Formation energy and Debye temperature calculated for crystals of space group P3m1

The table below lists the formation energy and Debye temperature of 16 crystals of space group P3m1. All values were calculated with PET-MAD-S 1.6 in UPET.

| crystal | formation energy (eV/atom) | elastic Debye temperature (K) |
|---|---|---|
| ScAl5N6 | -1.643 | 775.0 |
| Na2InBr2Cl | -1.575 | 189.8 |
| Mg4TeSe3 | -1.360 | 237.5 |
| Mg2TeS | -1.320 | 254.0 |
| Sc3AlIn2N6 | -1.219 | 465.6 |
| MgZnCd4S6 | -0.989 | 239.0 |
| Zn6Se5S | -0.886 | 284.6 |
| La2InAu2Ge | -0.854 | 183.1 |
| Cd4TeSeS2 | -0.718 | 190.2 |
| Pb3TeSeS | -0.624 | 183.7 |
| Al2GaP2N | -0.579 | 540.8 |
| LuCuHgAs2 | -0.548 | 212.3 |
| Hg4SeS3 | -0.229 | 147.1 |
| Ga2InBi3 | -0.036 | 178.6 |
| Ru3SiGe4 | 0.074 | 289.1 |
| Si2Ge2SnC | 0.243 | 416.9 |

The Debye temperature and the formation energy did not appear to be related in any clear way. For the 3 crystals that contain germanium, the mean formation energy came to -0.179 eV/atom, compared with -0.902 eV/atom for all the others. The formation energy ranged from -1.643 eV/atom for ScAl5N6 to 0.243 eV/atom for Si2Ge2SnC.

These calculations did not show whether all of these crystals can actually be made, and some of them exist only on paper.